We collect here the mean nearest-neighbour distance and surface energy of 12 films with (010) faces. PBE calculations in CP2K 2026.2 provide every value.

| crystal | crystal structure | film | mean nearest-neighbour distance (Å) | surface energy (J/m²) |
|---|---|---|---|---|
| TiAl2(010) | Cmmm | 6.0 Å | 2.741 | 1.58 |
| TiSi2(010) | Immm | 8.5 Å | 2.606 | 1.80 |
| YNi(010) | Pnma | 10.3 Å | 2.604 | 1.29 |
| ZrHfSi2(010) | P2_1/m | 7.6 Å | 2.550 | 1.86 |
| PtGe2(010) | Pnnm | 12.4 Å | 2.521 | 1.07 |
| TiIrSi2(010) | P2_1/m | 6.0 Å | 2.428 | 1.46 |
| TiNbS4(010) | Cmmm | 8.4 Å | 2.367 | 0.28 |
| VCoSi(010) | Pnma | 5.3 Å | 2.297 | 3.01 |
| WP2(010) | Cmc2_1 | 16.7 Å | 2.287 | 1.44 |
| TiTa2C3(010) | Immm | 8.9 Å | 2.125 | 1.62 |
| Ta3B4(010) | Immm | 8.2 Å | 2.034 | 3.78 |
| KYC4(010) | C2/m | 5.8 Å | 1.744 | 0.70 |

Of all entries, TiAl2(010) shows the largest mean nearest-neighbour distance (2.741 Å), while KYC4(010) shows the smallest (1.744 Å). Knowing the mean nearest-neighbour distance of a crystal here tells little about its surface energy.